This table gives the mean nearest-neighbour distance, lattice parameter c and density of 7 crystals of space group P-1 that contain arsenic, as obtained from PET-MAD-S 1.6 calculations carried out in UPET.

| crystal | mean nearest-neighbour distance (Å) | c (Å) | density (g/cm³) |
|---|---|---|---|
| VCdAsO6 | 1.77 | 7.0822 | 5.2 |
| TaNbMo2As4 | 2.55 | 6.8363 | 9.3 |
| LuAgAs4O12 | 1.74 | 7.5378 | 5.1 |
| CsKAs2F12 | 1.90 | 10.1921 | 3.7 |
| RbKAs2F12 | 1.89 | 9.8421 | 3.6 |
| KTlAs2F12 | 1.89 | 9.9050 | 4.5 |
| RbCdGeAs2 | 2.69 | 8.7924 | 5.0 |

In most cases, a larger lattice parameter c goes together with a lower density. CsKAs2F12 is an exception to this trend: its lattice parameter c is larger than that of RbKAs2F12 (10.1921 Å against 9.8421 Å), yet its density is higher (3.7 g/cm³ against 3.6 g/cm³). Averaged over the 3 crystals that contain potassium, the lattice parameter c is 9.9797 Å. For the others, the mean is 7.5622 Å.